Calculated maximum shift of a host atom and outward shift of the neighbours for point defects in crystals that contain tin

Tblite calculations at the GFN1-xTB level gave the maximum shift of a host atom and outward shift of the neighbours of the 18 point defects in crystals that contain tin listed here.

\begin{tabular}{lrrrr}
\hline
crystal & crystal structure & defect & max. shift of a host atom (Å) & mean outward shift of neighbours (Å) \\
\hline
Si5Sn3 & P3m1 & Sn vacancy (next to 4 Sn), cell of 31 atoms & 0.7 & -0.61 \\
Si3Ge3SnC & P3m1 & Ge vacancy (site 2 of 3), cell of 31 atoms & 0.3 & -0.17 \\
Si2Sn3 & R-3m & Si vacancy (next to 4 Sn), cell of 29 atoms & 1.6 & -0.47 \\
Ge7Sn & I-42m & Ge vacancy (site 3 of 3), cell of 31 atoms & 0.2 & -0.20 \\
SiGe3Sn2 & P3m1 & Sn-on-Si antisite, cell of 24 atoms & 0.2 & 0.18 \\
Ge3Sn & R3m & Ge vacancy (next to 3 Ge and 1 Sn), cell of 27 atoms & 2.2 & -0.53 \\
GeSn & zinc blende & Sn-on-Ge antisite, cell of 32 atoms & 0.2 & 0.15 \\
Ge9Sn & Cm & Ge vacancy (site 6 of 9), cell of 29 atoms & 0.2 & -0.12 \\
Si3Ge3Sn2 & Pm & Ge-on-Si antisite (next to 1 Ge and 3 Sn), cell of 32 atoms & 0.1 & 0.03 \\
Ge5Sn3 & P3m1 & Sn vacancy (site 2 of 3), cell of 31 atoms & 0.3 & -0.32 \\
Si4Ge7Sn & P3m1 & Si-on-Ge antisite (site 4 of 7), cell of 48 atoms & 0.2 & -0.05 \\
Si3Sn2 & R3m & Si vacancy (site 6 of 6), cell of 29 atoms & 0.9 & -0.67 \\
Si4Ge3Sn & P3m1 & Si vacancy (next to 1 Ge and 3 Sn), cell of 31 atoms & 0.6 & -0.48 \\
Ge5Sn & P2/m & Sn vacancy, cell of 23 atoms & 0.2 & -0.12 \\
Si6GeSnC6 & R3m & Si vacancy (site 3 of 6), cell of 41 atoms & 0.4 & 0.32 \\
Si3Sn & Pmn2\_1 & Si vacancy (next to 4 Si), cell of 31 atoms & 2.5 & -0.61 \\
SiGe6Sn3 & R3m & Sn vacancy (site 2 of 3), cell of 29 atoms & 0.4 & -0.32 \\
Si3GeSn2 & Imm2 & Sn vacancy (next to 2 Si and 2 Sn), cell of 29 atoms & 0.7 & -0.57 \\
\hline
\end{tabular}

The largest outward shift of the neighbours belongs to the Si vacancy in Si6GeSnC6, the smallest to the Si vacancy in Si3Sn2. The maximum shift of a host atom tends to be smaller where the outward shift of the neighbours is larger. One exception: the Si vacancy in Si6GeSnC6 has a larger outward shift of the neighbours than the Ge vacancy in Ge7Sn (0.32 Å against -0.20 Å), while its maximum shift of a host atom is larger (0.4 Å against 0.2 Å). Averaged over the 14 crystals that contain germanium, the outward shift of the neighbours is -0.16 Å. The remaining crystals average -0.59 Å.